# Calculated minimum direct gap and density for crystals of space group I4/mmm

Using VASP 6.6.1 with r2SCAN+rVV10, the minimum direct gap and density were calculated for 12 crystals of space group I4/mmm. The table below shows what came out. The mean atomic mass in the table comes from the formula of each crystal, not from the calculations.

| crystal | minimum direct gap (eV) | density (g/cm³) | mean atomic mass (u) |
|---|---|---|---|
| YSc2InN4 | 1.1 | 5.773 | 43.71 |
| Sc2SeO2 | 2.5 | 4.539 | 40.18 |
| Na2PtH4 | 2.5 | 4.673 | 35.01 |
| CaC2 | 2.7 | 2.247 | 21.37 |
| LiCl | 6.5 | 1.798 | 21.20 |
| K2PtH4 | 3.0 | 3.722 | 39.62 |
| InCl | 1.9 | 3.800 | 75.13 |
| SrLi2Ta2O7 | 3.1 | 6.804 | 47.95 |
| Zr4GeO10 | 0.8 | 6.237 | 39.83 |
| LiBr | 5.5 | 3.013 | 43.42 |
| Bi2SeO2 | 1.8 | 9.574 | 105.79 |
| LiI | 4.8 | 3.542 | 66.92 |

In this table, a higher density mostly comes with a smaller minimum direct gap. We should read this as a tendency, since not every pair of crystals follows it. We can see an exception when we compare SrLi2Ta2O7 with InCl. SrLi2Ta2O7 has the higher density (6.804 g/cm³ against 3.800 g/cm³), and yet its minimum direct gap of 3.1 eV is larger than the 1.9 eV of InCl. Taking the mean minimum direct gap over the 4 crystals that contain lithium gives 5.0 eV. For the remaining crystals, the mean is 2.0 eV. The minimum direct gap spans a range from 0.8 eV for Zr4GeO10 up to 6.5 eV for LiCl. These are the smallest and largest values in the table. Consider the series LiCl 6.5 eV, LiBr 5.5 eV, LiI 4.8 eV. Only one element changes here, each time to the next one down the same group, and the minimum direct gap goes down at each step.